**Bulk modulus, shear modulus and longitudinal speed of sound across crystals that contain nitrogen**

We calculated the bulk modulus, shear modulus and longitudinal speed of sound of 16 crystals that contain nitrogen with MACE-MPA-0, using MACE, and collect the values below.

```
crystal              bulk modulus (GPa)  shear modulus (GPa)  longitudinal speed of sound (km/s)
Ta4Nb2C2N (P1)                    271.5               101.13                                 5.7
ZrV3N4 (Cmmm)                     241.2                90.47                                 7.4
Nb2Mo4N3 (C2/m)                   270.2                69.89                                 6.4
NbVN (P3m1)                       233.8                47.32                                 6.4
TiNbCN (Pmm2)                     274.5                87.37                                 7.8
TaNb4N5 (Amm2)                    406.0               174.80                                 8.2
CeNO4 (Cmcm)                       48.4                19.42                                 4.6
Th2FeN3 (Immm)                    180.8                82.65                                 5.2
Al3InN4 (P-43m)                   185.7                98.87                                 8.5
Si2SnN4 (P2_1/m)                  168.8                61.01                                 7.6
NiSiN2 (P3m1)                     147.5                53.07                                 6.8
Ta3C2N (R32)                      313.1                98.00                                 5.6
Mg3Si2GeP3N3 (P31m)                98.5                41.46                                 7.2
Zr2TiNb2N5 (R-3m)                 283.8               109.75                                 7.7
V3CN2 (Amm2)                      252.4                77.36                                 8.0
ZrCrMoN3 (P3m1)                   221.3                73.35                                 6.5
```

TaNb4N5 reaches the highest shear modulus in the table (174.80 GPa), while CeNO4 has the lowest (19.42 GPa). The table shows a tendency for the bulk modulus to rise along with the shear modulus. An exception appears between Al3InN4 (shear modulus 98.87 GPa, bulk modulus 185.7 GPa) and Nb2Mo4N3 (shear modulus 69.89 GPa, bulk modulus 270.2 GPa). The shear modulus is higher for Al3InN4, but its bulk modulus is lower. Th2FeN3 and NbVN do not follow the tendency either. Th2FeN3 reaches the higher shear modulus of the two (82.65 GPa against 47.32 GPa), yet its bulk modulus (180.8 GPa) is lower than that of NbVN (233.8 GPa). Crystals that contain tantalum (3 in the table) reach a mean shear modulus of 124.64 GPa, compared with 70.15 GPa for the rest.